### Volume per atom and band gap in a set of crystals that contain selenium

The table lists 15 crystals that contain selenium with their volume per atom and band gap, calculated with PBE+rVV10L in VASP.

| crystal | volume per atom (Å³) | band gap (eV) |
|---|---|---|
| TiSe2 (CdI2 type) | 21.707 | 0.0 |
| ZrHfSe4 (P4/mmm) | 23.439 | 0.0 |
| BaSrZr2Se6 (P-6m2) | 27.774 | 0.0 |
| BiSe (NiAs type) | 27.580 | 0.0 |
| Bi2SbSe3 (P3m1) | 29.359 | 0.0 |
| TiMoTe2Se2 (P-6m2) | 23.565 | 0.0 |
| Re2SeS3 (P3m1) | 18.230 | 0.0 |
| Sn2SeS (Pmm2) | 26.089 | 0.0 |
| NbMoTe2Se2 (P-6m2) | 23.693 | 0.0 |
| WTeSe (P3m1) | 23.077 | 0.4 |
| WMoTe2SeS (P3m1) | 22.162 | 0.6 |
| Mo2Te3Se (P3m1) | 24.227 | 0.6 |
| Sc2Ge2Se5 (P-3m1) | 23.720 | 0.8 |
| Mo2SeS3 (P3m1) | 18.794 | 0.9 |
| CaSe (rock salt) | 26.022 | 2.0 |

The volume per atom does not follow the band gap in any clear way here. Averaged over the 4 crystals that contain sulfur, the volume per atom is 21.319 Å³. For the remaining crystals the mean is 24.924 Å³.